Table of density of states near the Fermi level, mean nearest-neighbour distance, surface energy and work function for films with (100) faces that contain silicon

Here 10 films with (100) faces that contain silicon are compared by their density of states near the Fermi level, mean nearest-neighbour distance, surface energy and work function, each value calculated with PBEsol as implemented in the unnamed code.

```
crystal          crystal structure    film  DOS within 0.2 eV of the Fermi level (states/eV per atom)  mean nearest-neighbour distance (Å)  surface energy (J/m²)  work function (eV)
ThFe2SiC(100)                 Cmcm   5.8 Å                                                        1.0                               2.0467                  2.600                4.09
NiSi2(100)                  I4/mcm   5.5 Å                                                        0.3                               2.2712                  1.396                4.82
HfNi2Si2(100)               I4/mmm   5.6 Å                                                        0.7                               2.3224                  2.504                4.69
ZrNi2Si2(100)               I4/mmm  11.2 Å                                                        0.8                               2.3432                  2.521                4.66
ThCoSi3(100)                  I4mm  12.4 Å                                                        0.4                               2.3906                  1.585                3.99
BaPt4Si4(100)                 I4/m   8.4 Å                                                        0.3                               2.4550                  1.357                4.26
Hf2TaSi2(100)               P4/mbm   6.8 Å                                                        0.9                               2.5741                  2.864                4.00
WSiGe(100)                    I4mm   6.5 Å                                                        0.7                               2.5741                  2.595                4.91
ZrTiSi2Ge2(100)                 C2  10.9 Å                                                        0.5                               2.5783                  1.690                4.08
BaSi(100)                     Cmcm   9.9 Å                                                        0.7                               2.8417                  0.838                2.69
```

- Surface energy and density of states near the Fermi level tend to move together here, a higher surface energy mostly coming with a higher density of states near the Fermi level.
- ThCoSi3(100) runs against this trend. Its surface energy is higher than that of BaSi(100) (1.585 J/m² against 0.838 J/m²), yet its density of states near the Fermi level is lower (0.4 states/eV per atom against 0.7 states/eV per atom).
- Of all entries, Hf2TaSi2(100) shows the highest surface energy (2.864 J/m²), while BaSi(100) shows the lowest (0.838 J/m²).